Maximum atomic spin moments for a set of crystals that contain oxygen

Calculated maximum atomic spin moments are tabulated for 10 crystals that contain oxygen. Calculations were done with LDA in SIESTA. Prior to these calculations, all structures had been relaxed with r2SCAN. The mean atomic mass is given by the chemical formula alone and was not calculated.

| crystal | structure | max. spin moment of an atom (μB) | mean atomic mass (u) |
|---|---|---|---|
| Ir3WO8 | Immm | 0.1 | 74.04 |
| TiSbO3 | R3m | 0.8 | 43.52 |
| Li3PdRu3O8 | R-3m | 0.9 | 37.23 |
| TiVO4 | I4_1md | 0.9 | 27.13 |
| CaNi4O8 | R-3m | 1.2 | 30.99 |
| Zr6HfMoO16 | I222 | 1.5 | 44.91 |
| SrCo2O3 | Cmmm | 1.5 | 42.25 |
| Ta2NiO6 | P4_2/mnm | 1.5 | 57.40 |
| SrMnO3 | P6_3/mmc | 2.6 | 38.11 |
| Sr3HfMn2O9 | P4/mmm | 2.6 | 46.35 |

A mean maximum atomic spin moment of 2.2 μB is found for the 3 crystals that contain strontium, against 1.0 μB for the rest. No consistent trend links the maximum atomic spin moment to the mean atomic mass across these crystals.